Each of the 14 scandium interstitials in the table was calculated with PET-OMat-S in UPET, and the columns give the defect formation energy and maximum shift of a host atom that came out.

```
crystal,crystal structure,defect,defect formation energy (eV),max. shift of a host atom (Å)
ScAlN2,P3m1,"Sc interstitial, cell of 37 atoms",4.55,0.6
ScAl2InN4,Pm,"Sc interstitial, cell of 33 atoms",2.46,0.9
ScNiSb,half-Heusler,"Sc interstitial, cell of 25 atoms",2.19,0.2
ScIn3O6,R3,"Sc interstitial, cell of 31 atoms",-0.27,0.7
Sc2ZnS4,spinel,"Sc interstitial, cell of 29 atoms",-1.00,0.4
YSc2N3,C2/m,"Sc interstitial, cell of 25 atoms",6.56,0.4
ScNbO4,P2/c,"Sc interstitial, cell of 25 atoms",-0.38,0.4
ScAlMgO4,R3m,"Sc interstitial, +0.5% biaxial strain in the (0001) plane, cell of 29 atoms",5.39,0.3
Sc8N5,R-3m,"Sc interstitial, cell of 53 atoms",4.93,0.4
KScTeS,R3m,"Sc interstitial, cell of 29 atoms",1.96,0.3
ScIn3N4,Pm-3m,"Sc interstitial, cell of 33 atoms",4.22,2.1
ScInO3,R32,"Sc interstitial, cell of 41 atoms",0.50,3.1
Sc2Sn2O7,Fd-3m,"Sc interstitial, cell of 45 atoms",3.04,0.5
Sc2Se3,R-3,"Sc interstitial, cell of 41 atoms",-1.85,0.2
```

The maximum shift of a host atom does not follow the defect formation energy in any clear way across these crystals. The mean maximum shift of a host atom is 1.7 Å among the 4 crystals that contain indium and 0.4 Å among the rest.